Table of band gap and mean nearest-neighbour distance for crystals of space group C2/m that contain germanium

Band gap and mean nearest-neighbour distance, calculated with LDA in SIESTA, for 16 crystals of space group C2/m that contain germanium. Values are below.

```
crystal     band gap (eV)  mean nearest-neighbour distance (Å)
Si6GeSnO16           3.41                                1.784
Si3Ge2SnN8           1.11                                1.854
Hf2SiGeO8            1.42                                1.860
MgGeO3               2.48                                1.869
Mg2SiGeO6            3.61                                1.870
SiGePb2O8            0.42                                1.876
Hf3GeO8              2.22                                1.969
GeAs                 0.16                                2.466
Si4Ge3               0.00                                2.478
Ta4Ge3               0.00                                2.572
GeSnSe4              0.00                                2.629
NbWSi2Ge2            0.00                                2.648
GeSn                 0.00                                2.732
Mg2Ge3               0.00                                2.849
Ge3Sn4               0.00                                2.876
GeSnBi4Te8           0.32                                3.044
```

Si3Ge2SnN8 and Mg2SiGeO6 have nearly the same mean nearest-neighbour distance (1.854 Å and 1.870 Å). Their band gaps differ clearly: 1.11 eV and 3.61 eV. As mean nearest-neighbour distance goes up, band gap mostly goes down. A few rows do not fit. Compare GeSnBi4Te8 and Si4Ge3. GeSnBi4Te8 has the larger mean nearest-neighbour distance, 3.044 Å against 2.478 Å. But its band gap is larger, 0.32 eV against 0.00 eV.

Band gaps here come from LDA. They are usually smaller than measured values.